## Films with (001) faces that contain germanium: calculated density of states near the Fermi level, mean nearest-neighbour distance, surface energy and work function

Below, 15 films with (001) faces that contain germanium are listed together with their density of states near the Fermi level, mean nearest-neighbour distance, surface energy and work function, which were obtained from PBEsol calculations in GPAW 26.7.0.

```
crystal           crystal structure    film  DOS within 0.2 eV of the Fermi level (states/eV per atom)  mean nearest-neighbour distance (Å)  surface energy (J/m²)  work function (eV)
CoPdSiGe(001)                  P2_1   9.4 Å                                                      0.608                                 2.35                    1.1                4.66
FeGe(001)                     P2_13   4.6 Å                                                      0.882                                 2.40                    1.4                4.62
NiPdGe(001)                  P4/nmm  18.6 Å                                                      0.173                                 2.41                    1.3                4.41
PtGe2(001)                     Pnnm   5.8 Å                                                      0.507                                 2.43                    1.1                4.69
MoGe(001)                     P2_13   4.9 Å                                                      0.511                                 2.48                    1.8                4.60
TaSiGe(001)                      C2  20.0 Å                                                      0.482                                 2.58                    2.2                4.46
Ta3Si2Ge4(001)                   C2  13.4 Å                                                      0.630                                 2.59                    2.3                4.37
TiGe2(001)                     Fddd   8.7 Å                                                      0.914                                 2.61                    1.8                4.10
TaGe2(001)                     Fddd   4.4 Å                                                      0.568                                 2.62                    1.7                4.36
ZrSiGe(001)                    C2/c   6.8 Å                                                      0.724                                 2.62                    1.8                3.66
HfTa2Si4Ge2(001)               C222   6.7 Å                                                      0.870                                 2.64                    2.7                4.35
MoGe2(001)                   I4/mmm   8.2 Å                                                      0.709                                 2.65                    1.7                4.46
BaPtGe(001)                   P2_13  13.5 Å                                                      0.436                                 2.65                    1.0                3.07
NbGe2(001)                   I4/mmm  17.0 Å                                                      0.321                                 2.69                    1.4                4.21
Ge3Sn4(001)                    C2/m  12.1 Å                                                      0.427                                 2.81                    0.4                4.25
```

For PtGe2(001) a work function of 4.69 eV was obtained, the largest in the set, and for BaPtGe(001) one of 3.07 eV, the smallest. Where the work function is larger, the mean nearest-neighbour distance is mostly smaller. Against the trend, a larger work function is found for MoGe2(001) than for TiGe2(001) (4.46 eV and 4.10 eV), whereas the mean nearest-neighbour distance of MoGe2(001) is larger: 2.65 Å, compared with 2.61 Å.